Runs in GPAW 26.7.0 with r2SCAN gave the shear modulus, density and longitudinal speed of sound of the 12 crystals that contain niobium listed in the table.

| crystal | structure | shear modulus (GPa) | density (g/cm³) | longitudinal speed of sound (km/s) |
|---|---|---|---|---|
| NbSi2 | I4/mmm | 140.6 | 5.621 | 8.075 |
| NbFeP | half-Heusler | 115.4 | 7.035 | 7.275 |
| NbSi | Cmmm | 84.6 | 6.391 | 6.677 |
| NbRu3 | Cu3Au type | 134.3 | 11.300 | 6.410 |
| NbAs | I4_1md | 94.9 | 7.928 | 6.140 |
| NbAs2 | C2/m | 97.3 | 7.384 | 5.989 |
| NbIr3 | Cu3Au type | 217.8 | 18.729 | 5.760 |
| TaNbSi2 | P4/mmm | 74.0 | 8.084 | 5.683 |
| NbZn3 | Cu3Au type | 79.7 | 8.071 | 5.471 |
| Nb3Pt | Pm-3n | 86.5 | 11.374 | 5.392 |
| NbCu | P4/mmm | 54.5 | 8.756 | 5.301 |
| NbCu3Te4 | I-42m | 13.0 | 6.115 | 3.500 |

The table showed a tendency for the shear modulus to be higher in crystals whose longitudinal speed of sound was higher. Against this tendency, the shear modulus of NbSi (84.6 GPa) was lower than that of NbIr3 (217.8 GPa), even though NbSi had the higher longitudinal speed of sound (6.677 km/s against 5.760 km/s). Similar longitudinal speed of sound did not mean similar shear modulus here. For NbIr3 and TaNbSi2 the longitudinal speed of sound was 5.760 km/s and 5.683 km/s, while the shear modulus was 217.8 GPa and 74.0 GPa.